**Band gap and mean nearest-neighbour distance in a set of crystals that contain strontium**

For 21 crystals that contain strontium, the band gap and mean nearest-neighbour distance were calculated with r2SCAN using GPAW. The results are collected in the following table. These calculations do not establish that each of the crystals can be prepared, and some have so far been described only on paper.

| crystal | structure | band gap (eV) | mean nearest-neighbour distance (Å) |
|---|---|---|---|
| SrPb | P4/mmm | 0.00 | 3.57 |
| BaSr2Pb3O9 | P4/mmm | 0.00 | 2.29 |
| SrGa2 | P6/mmm | 0.00 | 2.82 |
| BaSrPb4 | P2/m | 0.00 | 3.19 |
| SrHfSb2Se2 | P4mm | 0.00 | 2.87 |
| SrSn2As2 | R-3m | 0.00 | 2.87 |
| SrGeTeS6 | P-31c | 0.58 | 2.46 |
| SrGaSnH | P3m1 | 0.78 | 2.19 |
| SrZn2N2 | P-3m1 | 0.94 | 2.23 |
| SrCa3Zn2N4 | Amm2 | 1.04 | 2.07 |
| SrZn2P2 | P-3m1 | 1.10 | 2.57 |
| Sr2MgWO6 | P4/mcc | 1.96 | 2.06 |
| SrTiO3 | cubic perovskite | 2.28 | 2.12 |
| SrCaTi2O6 | Fm-3m | 2.31 | 2.10 |
| SrC2 | C2/c | 2.54 | 1.76 |
| Na2SrSiS4 | P-42c | 2.68 | 2.45 |
| SrHgO2 | R-3m | 2.82 | 2.11 |
| SrSn2PbO6 | P-6m2 | 3.11 | 2.22 |
| SrHfAl2O6 | I-42m | 3.67 | 1.98 |
| Sr2ZrO4 | I4/mmm | 3.82 | 2.17 |
| BaSrZrHfO6 | P4mm | 3.94 | 2.24 |

The mean nearest-neighbour distance and the band gap show a broad tendency to run in opposite directions. Crystals with a larger mean nearest-neighbour distance mostly have a smaller band gap. A counterexample is provided by BaSrZrHfO6 and Sr2MgWO6. The former has the larger mean nearest-neighbour distance, 2.24 Å as opposed to 2.06 Å, but the larger band gap, 3.94 eV as opposed to 1.96 eV. Na2SrSiS4 and SrCa3Zn2N4 also depart from the tendency. The mean nearest-neighbour distance of Na2SrSiS4 is larger (2.45 Å compared with 2.07 Å), but its band gap is larger, at 2.68 eV against 1.04 eV for SrCa3Zn2N4. Of all crystals listed, SrPb shows the largest mean nearest-neighbour distance (3.57 Å). At the other end of the range stands SrC2, with 1.76 Å.